Minimum direct gap and elastic constant C11 of crystals of space group P3m1

Calculations with r2SCAN in GPAW gave the minimum direct gap and elastic constant C11 of 11 crystals of space group P3m1 shown in the table. The mean atomic mass listed for each crystal follows directly from its formula.

| crystal | minimum direct gap (eV) | mean atomic mass (u) | C11 (GPa) |
|---|---|---|---|
| ZnCd2Se3 | 1.11 | 88 | 82 |
| Ga3SbP2 | 0.19 | 65 | 141 |
| Zn2CdTe3 | 1.38 | 104 | 76 |
| Ga2BP3 | 1.09 | 41 | 187 |
| Al3SbP2 | 1.24 | 44 | 139 |
| BaGaGeH | 0.51 | 70 | 122 |
| Pb4TeSeS2 | 1.62 | 137 | 37 |
| ZnCd2Te3 | 1.19 | 112 | 67 |
| AlIn2As3 | 0.70 | 80 | 114 |
| SrGaGeH | 0.96 | 58 | 143 |
| NaLi5Bi2 | 1.04 | 59 | 60 |

Crystals with a higher elastic constant C11 tend to have a lower mean atomic mass. ZnCd2Se3 departs from the tendency relative to NaLi5Bi2: elastic constant C11 82 GPa against 60 GPa, mean atomic mass 88 u against 59 u. Its mean atomic mass is thus higher although its elastic constant C11 is higher.